# Crystals that contain lead: mean nearest-neighbour distance, elastic constant C11 and elastic constant C33

The mean nearest-neighbour distance, elastic constant C11 and elastic constant C33 listed here for 14 crystals that contain lead are calculated values (SevenNet-0, SevenNet).

```
crystal              mean nearest-neighbour distance (Å)  C11 (GPa)  C33 (GPa)
Ca2PbCl6 (P-3m1)                                    2.91         50       45.5
YPbPS (P4/mmm)                                      2.90        123      148.0
Ba2Hf3PbO9 (P4/mmm)                                 2.26        307      306.7
TaPb2BiO6 (R-3)                                     2.17        171      146.2
YbPbTe2 (R-3m)                                      3.21         57       51.0
Ge7Pb (P3m1)                                        2.52         48       61.9
Ba4PbO5 (I4/mmm)                                    2.69        103      108.7
PbAs2O6 (P-31m)                                     1.95        228      124.7
ZrHfTiPb3O9 (P3m1)                                  2.09        195      181.2
ZnCu2PbS4 (I-42m)                                   2.36         78       68.9
SnPb3S4 (P4/mmm)                                    2.96         79      110.5
Sr2ZrPbO6 (P4mm)                                    2.21        214      123.4
Zn5PbTe6 (P3m1)                                     2.72         56       65.3
Sc2SnPbO6 (R3)                                      2.12        226      182.9
```

The largest mean nearest-neighbour distance belongs to YbPbTe2, at 3.21 Å, and the smallest mean nearest-neighbour distance to PbAs2O6, at 1.95 Å. On the whole, the elastic constant C11 is lower for crystals whose mean nearest-neighbour distance is larger. The tendency fails for SnPb3S4 compared with Ge7Pb. Its mean nearest-neighbour distance is larger (2.96 Å against 2.52 Å), but its elastic constant C11 is higher (79 GPa against 48 GPa).